Computed bulk modulus, longitudinal speed of sound, Debye temperature and Poisson's ratio across crystals that contain sulfur

The table lists the bulk modulus, longitudinal speed of sound, Debye temperature and Poisson's ratio of 10 crystals that contain sulfur. All values were calculated with PBEsol in the unnamed code.

```
crystal      structure  bulk modulus (GPa)  longitudinal speed of sound (km/s)  elastic Debye temperature (K)  Poisson's ratio
Al4SeC2S           I-4                 111                                 7.8                            588           0.2600
HfSiS4        I4_1/amd                  94                                 5.8                            385           0.2913
ZrHfS4          P2_1/m                  83                                 4.9                            333           0.2866
Zn2AlAgS4        I-42m                  77                                 5.3                            322           0.3379
AlInCu2SeS3         P1                  79                                 5.1                            310           0.3351
Ga2CdS4            I-4                  41                                 4.2                            278           0.2653
ThSbS           P4/nmm                  94                                 4.2                            271           0.2764
Cu2HgSiSe3S         Cm                  72                                 4.2                            250           0.3383
ZnAg2SnS4       Pmn2_1                  65                                 4.3                            233           0.3670
Ag2GeTeS2         Imm2                  59                                 3.8                            198           0.3755
```

The longitudinal speed of sound spans from 3.8 km/s for Ag2GeTeS2 to 7.8 km/s for Al4SeC2S. In most cases, where the Debye temperature is higher, the longitudinal speed of sound is higher. Ga2CdS4 goes against this. Its Debye temperature is higher than that of ZnAg2SnS4 (278 K against 233 K). Yet its longitudinal speed of sound is lower (4.2 km/s against 4.3 km/s). Split the table by whether the crystals contain aluminium. The 3 that do have a mean longitudinal speed of sound of 6.1 km/s. The others have 4.5 km/s.